A comparison of band gaps across crystals that contain gallium

For 14 crystals that contain gallium, the band gaps were calculated with HSE06 using VASP, and the results are gathered in the following table. Before these calculations were carried out, the crystal structures had been relaxed with a different method, PBE+D3(BJ). It should be kept in mind that the mean atomic mass is determined by the formula and is not an outcome of the calculations.

| crystal | structure | mean atomic mass (u) | band gap (eV) |
|---|---|---|---|
| GaInTeSe | P3m1 | 97.78 | 0.84 |
| ScGaS3 | P3m1 | 42.17 | 2.33 |
| GaCuBr4 | P2/m | 75.48 | 1.56 |
| GaTlTeSe | P3m1 | 120.17 | 0.00 |
| GaInSe2 | P3m1 | 85.62 | 1.15 |
| GaCuBr4 | C2/m | 75.48 | 1.66 |
| Ga2In2TeSeS2 | P31m | 79.97 | 0.73 |
| GaCuCl4 | P2/m | 45.84 | 2.30 |
| GaCuCl4 | Cmmm | 45.84 | 1.43 |
| Ga2Tl2TeSe3 | P3m1 | 114.09 | 0.18 |
| Li2Ga2TeSe3 | P3m1 | 64.73 | 0.00 |
| LiGaS2 | P-4m2 | 35.20 | 2.47 |
| Ga2SiTe | P3m1 | 73.78 | 0.22 |
| Ga3InTeSe3 | P3m1 | 86.06 | 0.60 |

- The mean band gap is 0.37 eV among the 7 crystals that contain tellurium and 1.84 eV among those that do not.
- The mean atomic mass and the band gap tend to run in opposite directions here: a higher mean atomic mass usually goes together with a smaller band gap.
- The comparison between GaInTeSe and Li2Ga2TeSe3 does not fit this picture. The mean atomic mass of GaInTeSe is 97.78 u, higher than the 64.73 u of Li2Ga2TeSe3, but the band gap of GaInTeSe is larger, at 0.84 eV compared with 0.00 eV.